# Layer spacing, minimum direct gap, electron affinity and mean nearest-neighbour distance of sheets that contain oxygen

For 8 sheets that contain oxygen I calculated the layer spacing, minimum direct gap, electron affinity and mean nearest-neighbour distance with vdW-DF-C09 in SIESTA. The results are in the table that follows.

```
crystal                form  layer spacing (Å)  minimum direct gap (eV)  electron affinity (eV)  mean nearest-neighbour distance (Å)
ZnMoO4             2 layers             6.0469                    2.662                   5.145                               1.8474
YIO                2 layers             9.0126                    3.680                   2.894                               2.6030
SnO                2 layers             4.7780                    2.157                   3.450                               2.2582
PtO2     parallel, O over O             4.7170                    1.941                   5.520                               2.0388
MgPb3O4            2 layers             4.5741                    2.497                   1.896                               2.1466
MoSnO5             2 layers             6.8389                    2.416                   5.962                               1.8863
MoO3               2 layers             6.9208                    2.360                   6.897                               1.7788
PbO                4 layers             4.8529                    1.899                   2.738                               2.3534
```

Of all entries, MoO3 shows the largest electron affinity (6.897 eV), while MgPb3O4 shows the smallest electron affinity (1.896 eV). The data show an inverse link between mean nearest-neighbour distance and electron affinity, although some crystals may not follow it. I find that YIO and MgPb3O4 break the tendency. YIO has the larger mean nearest-neighbour distance (2.6030 Å to 2.1466 Å), while its electron affinity, 2.894 eV, is larger than that of MgPb3O4, 1.896 eV.